## A comparison of surface energy and work function among films with (101) faces that contain aluminium

For each of 7 films with (101) faces that contain aluminium, we calculated the surface energy and work function with r2SCAN, using VASP 6.6.1.

```
crystal	crystal structure	film	surface energy (J/m²)	work function (eV)
BaAlGeF(101)	P4/nmm	15.5 Å	0.708	2.135
Th2Al(101)	I4/mcm	4.5 Å	1.302	3.197
Sc3AlCu2(101)	P4/mmm	12.3 Å	1.677	3.578
TiAl(101)	P4/mmm	11.5 Å	1.867	4.349
Al3Fe4(101)	I4/mmm	8.7 Å	2.191	3.966
CrAl(101)	P4/nmm	10.6 Å	2.587	3.842
Al5CoRu4(101)	P4/mmm	11.6 Å	2.782	3.925
```

At the two ends of the work function range stand TiAl(101), at the top with 4.349 eV, and BaAlGeF(101), at the bottom with 2.135 eV. Where the surface energy is higher, the work function is usually larger too. CrAl(101) goes against the trend when set beside TiAl(101). Its surface energy is higher, 2.587 J/m² against 1.867 J/m², while its work function is smaller, 3.842 eV against 4.349 eV.